Calculation setup: r2SCAN, code VASP. The table gives Fermi velocity and density of states near the Fermi level for 9 crystals of space group I4/mmm. All calculations use structures relaxed previously with PBEsol. Note on the mass column: it is determined by the formula and involves no calculation.

```
crystal,mean Fermi velocity (×10⁵ m/s),mean atomic mass (u),DOS within 0.2 eV of the Fermi level (states/eV per atom)
Al,15.20,27.0,0.37
GaHg3,12.21,167.9,0.30
TaMo2,8.49,124.3,0.39
CoSi2,6.88,38.4,0.29
ScCu2,5.42,57.3,0.35
TaNi2,4.52,99.4,0.39
Al2W,3.94,79.3,0.74
GaRu3,3.71,93.2,1.10
VNi3,2.93,56.8,0.61
```

The density of states near the Fermi level of GaRu3 is the highest in the set (1.10 states/eV per atom), and that of CoSi2 is the lowest (0.29 states/eV per atom). Density of states near the Fermi level and Fermi velocity run against each other here: a higher density of states near the Fermi level mostly comes with a lower Fermi velocity. Compare Al with CoSi2: density of states near the Fermi level 0.37 states/eV per atom against 0.29 states/eV per atom, so Al has the higher density of states near the Fermi level. Its Fermi velocity, 15.20 ×10⁵ m/s, is still higher than the 6.88 ×10⁵ m/s of CoSi2. A further exception is TaMo2 against ScCu2. TaMo2 has 0.39 states/eV per atom for density of states near the Fermi level and ScCu2 has 0.35 states/eV per atom, so TaMo2 has the higher density of states near the Fermi level, while the Fermi velocity of TaMo2 (8.49 ×10⁵ m/s) is higher than that of ScCu2 (5.42 ×10⁵ m/s).